This table holds the band gaps that I calculated for 12 crystals that contain hafnium. The calculations were done with rSCAN in GPAW 26.7.0. For the structures, I used those obtained earlier by relaxation with PBEsol. I did not calculate the mean atomic mass. It is taken from the formula of each crystal. Whether every crystal listed here can actually be made is not settled by calculations of this kind. Some are known only on paper.

```
crystal	structure	mean atomic mass (u)	band gap (eV)
HfTi3Ni4Si4	P-43m	55.8	0.879
HfCoBi	half-Heusler	148.8	1.161
HfGaCo	P-62m	102.4	0.000
SrHfO3	I4/mcm	62.8	4.710
Hf3Ta2	P3m1	179.5	0.000
HfN	rock salt	96.2	0.000
HfNiSi	half-Heusler	88.4	0.863
HfSnO4	Cmmm	60.2	3.043
HfAlTlAs2	P-4m2	111.9	0.000
BaHfAl2O6	R32	46.6	3.741
ZrHfN2	P-6m2	74.4	0.000
Hf2SnO6	P-3m1	63.5	3.194
```

The mean band gap is 3.672 eV for the 4 crystals that contain oxygen and 0.363 eV for those that do not. On the whole, a larger band gap goes with a lower mean atomic mass in this table. This does not hold for HfCoBi and ZrHfN2. Although HfCoBi has the larger band gap (1.161 eV against 0.000 eV), its mean atomic mass of 148.8 u is higher than that of ZrHfN2, 74.4 u.